Using GPAW with HSE06@PBE, we obtained the minimum direct gaps of 12 crystals of space group C2/m that contain oxygen, listed below. Before the calculations, the structures were relaxed using LDA. The mean atomic mass is not a calculated result but follows directly from the formula.

\begin{tabular}{lrr}
\hline
crystal & minimum direct gap (eV) & mean atomic mass (u) \\
\hline
Al2O3 & 6.973 & 20.39 \\
Zr2SiGeO8 & 3.281 & 34.26 \\
SiGe2SnO8 & 4.121 & 35.00 \\
In2Si2O7 & 5.018 & 36.16 \\
Ge3SnO8 & 3.407 & 38.72 \\
SiGeSn2O8 & 3.583 & 38.84 \\
HfSiGe2O8 & 4.513 & 39.99 \\
ZnSnO3 & 2.777 & 46.42 \\
Li3Hg2SbO6 & 2.366 & 53.31 \\
Lu2AlGaO6 & 5.898 & 54.26 \\
Ta2O5 & 3.893 & 63.13 \\
Ba4HfSnO8 & 5.280 & 69.61 \\
\hline
\end{tabular}

The mean atomic mass does not follow the minimum direct gap in any obvious way here.